The table lists the minimum direct gaps of 8 crystals that contain tellurium, calculated with LDA in GPAW 26.7.0. The geometries come from a prior relaxation with PBEsol. The mean atomic mass column follows directly from each formula.

```
crystal       structure  minimum direct gap (eV)  mean atomic mass (u)
Cd5Te4Se            I-4                     0.43                115.14
MgZn2CdTe4           Cm                     1.05                 97.23
Cd4Te3Se          P-4m2                     0.41                113.93
Pb5Te3Se2          C2/m                     0.32                157.67
ZnTe        zinc blende                     1.16                 96.49
Zn2HgTe3           P3m1                     0.15                119.02
Ba2InSbTe5       Cmc2_1                     0.75                127.69
Sn3TeSe5           P31m                     0.53                 97.62
```

The largest minimum direct gap in the table belongs to ZnTe (1.16 eV), the smallest to Zn2HgTe3 (0.15 eV). On the whole, as mean atomic mass rises, minimum direct gap falls, with some departures. Compare Ba2InSbTe5 with Cd4Te3Se: mean atomic mass 127.69 u against 113.93 u, minimum direct gap 0.75 eV against 0.41 eV. The mean atomic mass of Ba2InSbTe5 is higher, yet its minimum direct gap is larger. Compare ZnTe and Sn3TeSe5: mean atomic mass 96.49 u and 97.62 u, minimum direct gap 1.16 eV and 0.53 eV. Similar in one, clearly apart in the other. Averaged over the 4 crystals that contain selenium, the minimum direct gap is 0.42 eV. For the remaining crystals it is 0.78 eV.